**Table of computed band gap, ionisation energy and electron affinity for films that contain aluminium**

For 8 films that contain aluminium, the table reports the band gap, ionisation energy and electron affinity. All entries come from HSE06@PBE calculations that we run in GPAW 26.7.0. All calculations use structures that we first relax with PBEsol.

```
crystal           crystal structure                   film  band gap (eV)  ionisation energy (eV)  electron affinity (eV)
Al3Ga2P4N(010)                   Cm                  5.6 Å            1.5                   6.076                   4.596
AlGaSbAs(11-20)                P3m1                  6.2 Å            0.9                   5.361                   4.425
AlGaInN3(11-20)                P3m1                  9.8 Å            2.1                   6.128                   4.063
Y3Al3S2O7(11-20)                  –  8 Å, S at the surface            4.4                   8.228                   3.791
Al2InAs3(11-20)                P3m1                  4.1 Å            2.5                   5.847                   3.386
AlH3(001)                      Pnnm                  8.6 Å            3.3                   6.449                   3.135
Al2O3(11-20)                    R3m                  7.6 Å            5.0                   8.042                   3.068
Li4TaAlO6(010)                 Amm2                 15.5 Å            5.2                   6.374                   1.209
```

The table spans band gap values between 0.9 eV, for AlGaSbAs(11-20), and 5.2 eV, for Li4TaAlO6(010). A larger band gap mostly goes with a smaller electron affinity in this set. The trend does not hold for Al3Ga2P4N(010) and AlGaSbAs(11-20). Although the band gap of Al3Ga2P4N(010) is larger (1.5 eV against 0.9 eV), its electron affinity is larger (4.596 eV against 4.425 eV). We split the table into the 3 crystals that contain oxygen and the others. Their mean band gap is 4.9 eV and 2.1 eV, respectively.